## Table of energy above the bulk, layer spacing, work function and density of states near the Fermi level for sheets that contain tellurium

This table covers 9 sheets that contain tellurium. For each crystal it gives the energy above the bulk, layer spacing, work function and density of states near the Fermi level. The values come from calculations with PBE+D3(BJ), run in the unnamed plane-wave code.

```
crystal,form,energy above the bulk (J/m²),layer spacing (Å),work function (eV),DOS within 0.2 eV of the Fermi level (states/eV per atom)
WTe2,3 layers,0.59,6.8509,4.3,0.20
WMoTe4,2 layers,0.59,6.8229,4.4,0.23
MoTe2,3 layers,0.61,6.6624,4.4,0.32
HfTe2,2 layers,0.53,6.6207,4.7,0.27
TiVTe4,2 layers,0.66,6.4480,4.8,0.57
TaGaTe4,2 layers,0.55,6.5730,4.8,0.42
TiTe2,2 layers,0.66,6.4645,4.8,0.47
ZrTe2,2 layers,0.59,6.5956,4.9,0.32
ZrHfTe2Se2,4 layers,0.50,6.4258,4.9,0.20
```

Where the energy above the bulk is higher, the density of states near the Fermi level is usually higher too. WTe2 and HfTe2 go against this tendency. The energy above the bulk of WTe2 is higher, at 0.59 J/m² against 0.53 J/m². Yet its density of states near the Fermi level is lower, at 0.20 states/eV per atom against 0.27 states/eV per atom.